## Crystals that contain gallium: minimum direct gaps

Calculated with rVV10 in Quantum ESPRESSO 7.5, the minimum direct gaps of 8 crystals that contain gallium are summarized in the following table. Structural relaxation had been carried out beforehand with PBE. From the formula alone, the mean atomic mass is fixed, so it is not a computed result.

```
crystal           mean atomic mass (u)  minimum direct gap (eV)
GaAl3N4 (Pmm2)                      26                    2.326
Sc2GaInN4 (Cmmm)                    41                    0.422
Ga3InP4 (R3m)                       56                    0.771
Sc2GaN3 (Immm)                      34                    1.721
GaCuS2 (I-42d)                      49                    0.471
YAl2GaO6 (R32)                      31                    2.756
YAlGa2N4 (Pm)                       39                    1.607
AlGaSbP (Pmm2)                      62                    0.290
```

Of all entries, YAl2GaO6 has the largest minimum direct gap (2.756 eV) and AlGaSbP the smallest (0.290 eV). Crystals with a higher mean atomic mass tend to have a smaller minimum direct gap. Exceptions do occur. Ga3InP4 has a higher mean atomic mass than Sc2GaInN4 (56 u against 41 u), yet its minimum direct gap is larger (0.771 eV against 0.422 eV). Averaged over the 4 crystals that contain aluminium, the minimum direct gap is 1.745 eV. The remaining ones average 0.846 eV.